Below are the density, formation energy, minimum direct gap and volume per atom of 7 crystals of space group P3m1. The values are results of PBE calculations carried out with VASP.

```
crystal,density (g/cm³),formation energy (eV/atom),minimum direct gap (eV),volume per atom (Å³)
Ga6As5P,4.909,-0.343,0.3,23.23
Zn3Cd3Se2S4,4.685,-0.662,0.7,24.21
Cs3SbAsI9,4.338,-0.992,1.6,47.51
Zn3GeO4,5.151,-1.225,1.0,13.41
BeCdO2,5.560,-1.552,0.8,11.46
LuInO3,8.781,-2.509,1.8,12.78
CsRbGeF6,3.994,-2.746,5.8,18.71
```

- There is a tendency for the density to be lower in crystals whose volume per atom is larger.
- The trend is broken by Zn3Cd3Se2S4 and CsRbGeF6. With 24.21 Å³, Zn3Cd3Se2S4 has a larger volume per atom than CsRbGeF6 with 18.71 Å³, but the density of Zn3Cd3Se2S4 (4.685 g/cm³) is higher than that of CsRbGeF6 (3.994 g/cm³).
- Zn3Cd3Se2S4 takes up more volume per atom than CsRbGeF6, yet it has the higher density. The explanation is the mean atomic mass, which is 68 u for Zn3Cd3Se2S4 and only 45 u for CsRbGeF6.
- Separating the 3 crystals that contain oxygen from the others gives mean volumes per atom of 12.55 Å³ and 28.41 Å³, respectively.